This table gives calculated values of the bulk modulus, volume per atom and density of states near the Fermi level for 14 crystals of two elements. The calculations used r2SCAN and were carried out in GPAW.

```
crystal	structure	bulk modulus (GPa)	volume per atom (Å³)	DOS within 0.2 eV of the Fermi level (states/eV per atom)
WC	WC type	398.67	10.4	0.131
TaB	rock salt	260.33	12.1	0.171
Au2Bi	cubic Laves	111.11	21.8	0.217
PtSn2	fluorite	104.51	22.7	0.317
Li3In	Fm-3m	25.41	18.5	0.379
NbP2	I4/mmm	169.02	14.4	0.385
LuS	rock salt	112.67	19.2	0.401
HgS	rock salt	77.88	21.2	0.414
CoGe2	fluorite	142.43	14.6	0.431
FePd3	Cu3Au type	187.36	14.5	0.562
TaGe	rock salt	163.36	17.9	0.583
HfPd	CsCl type	164.12	18.2	0.861
LuMg	CsCl type	48.20	25.6	0.959
TiMo	CsCl type	180.02	15.7	1.728
```

The highest bulk modulus in the table belongs to WC, with 398.67 GPa. The lowest bulk modulus is that of Li3In, with 25.41 GPa. The bulk modulus and the volume per atom vary largely in opposite directions: a higher bulk modulus usually coincides with a smaller volume per atom. A counterexample is provided by Au2Bi and Li3In. With a bulk modulus of 111.11 GPa, Au2Bi exceeds the 25.41 GPa of Li3In in this respect, yet its volume per atom is larger: 21.8 Å³, as opposed to 18.5 Å³ for Li3In.